The table below lists the maximum atomic spin moment and maximum gap near the Fermi level of 8 point defects in crystals that contain nitrogen, all calculated with PBEsol in GPAW. The crystal structures had been relaxed beforehand with PBE.

```
crystal   crystal structure                                      defect  max. spin moment of an atom (μB)  max. gap near the Fermi level (eV)
YSc4GaN6               P2/m  Sc vacancy (site 2 of 2), cell of 23 atoms                               0.1                                 0.8
GaN             zinc blende                Ga vacancy, cell of 31 atoms                               0.2                                 1.1
GaAlN2               Pmc2_1                  Fe-doped, cell of 32 atoms                               3.7                                 1.1
Al2InN3              Cmc2_1                  Hg-doped, cell of 36 atoms                               0.1                                 1.7
Si3N4                  P31c   N vacancy (site 2 of 4), cell of 27 atoms                               0.1                                 2.4
Si2N2O               Cmc2_1                  Se-doped, cell of 30 atoms                               0.2                                 2.6
Si2GeN4               I-42d                   B-doped, cell of 28 atoms                               0.0                                 2.9
Al5GaN6                  R3                  Ge-doped, cell of 48 atoms                               0.2                                 3.0
```

The maximum gap near the Fermi level ranged from 0.8 eV for the Sc vacancy in YSc4GaN6 to 3.0 eV for Ge-doped Al5GaN6, so these two crystals had the smallest and the largest maximum gap near the Fermi level in the set. The maximum atomic spin moment did not follow the maximum gap near the Fermi level in any clear way across these crystals. Among the crystals in the table, 3 contain silicon. Their mean maximum gap near the Fermi level came to 2.6 eV, while the remaining crystals averaged 1.5 eV.